### Formation energy, density and volume per atom of crystals that contain aluminium

The formation energy, density and volume per atom of 18 crystals that contain aluminium, calculated at the MACE-MPA-0 level with MACE 0.3.16, are listed in the table. The mean atomic mass column is determined by the formula of each crystal, not by the calculations.

| crystal | formation energy (eV/atom) | density (g/cm³) | mean atomic mass (u) | volume per atom (Å³) |
|---|---|---|---|---|
| AlGaTe2 (I4/mcm) | -0.3591 | 5.04 | 88.0 | 29.003 |
| Al2GaSb2As (P3m1) | -0.2423 | 4.46 | 73.7 | 27.461 |
| AlGa2InP4 (P3m1) | -0.4001 | 3.77 | 50.6 | 22.314 |
| AlGa3As2P2 (Amm2) | -0.4292 | 4.20 | 56.0 | 22.156 |
| Al5AsP4 (I-4) | -0.6053 | 2.62 | 33.4 | 21.156 |
| Al3Ga2P5 (Imm2) | -0.5486 | 3.00 | 37.5 | 20.798 |
| Al2GaInP3N (Pm) | -0.4306 | 3.71 | 43.2 | 19.335 |
| Al5In (C2/m) | 0.1110 | 3.82 | 41.6 | 18.090 |
| Al3Cu (R-3m) | -0.0624 | 3.98 | 36.1 | 15.088 |
| Ti2AlAuO6 (Pmm2) | -2.3858 | 4.81 | 41.6 | 14.357 |
| Al3Co (P4/mmm) | -0.2683 | 4.14 | 35.0 | 14.019 |
| Sc2AlGaIn2N6 (Cm) | -0.8448 | 5.01 | 41.7 | 13.807 |
| Y2AlCu3O6 (C2/m) | -2.3340 | 4.97 | 41.0 | 13.677 |
| Al4Ni3Pt (Cmmm) | -0.7231 | 7.84 | 59.9 | 12.679 |
| Al2Ga2Ni7 (P-6m2) | -0.3709 | 7.31 | 54.9 | 12.480 |
| LuSc6AlN8 (Pmm2) | -1.8109 | 5.31 | 36.5 | 11.406 |
| TaAlO4 (P2/c) | -3.0881 | 7.27 | 45.3 | 10.353 |
| Al3Ga5O12 (P1) | -2.3649 | 5.58 | 31.1 | 9.246 |

Among the crystals listed, AlGaTe2 exhibits the largest volume per atom, at 29.003 Å³, while Al3Ga5O12 exhibits the smallest, at 9.246 Å³. As a general tendency, crystals whose density is higher have a smaller volume per atom. One counterexample is found in AlGaTe2, whose density is higher than that of Al5In (5.04 g/cm³ against 3.82 g/cm³) while its volume per atom is larger (29.003 Å³ against 18.090 Å³). Although more volume per atom is taken up in AlGaTe2 than in Al5In, a higher density is obtained for AlGaTe2, because its atoms are heavier on average (88.0 u against 41.6 u). Similar densities are obtained for AlGa3As2P2 and Al3Co (4.20 g/cm³ against 4.14 g/cm³), whereas their volumes per atom are clearly distinct (22.156 Å³ against 14.019 Å³).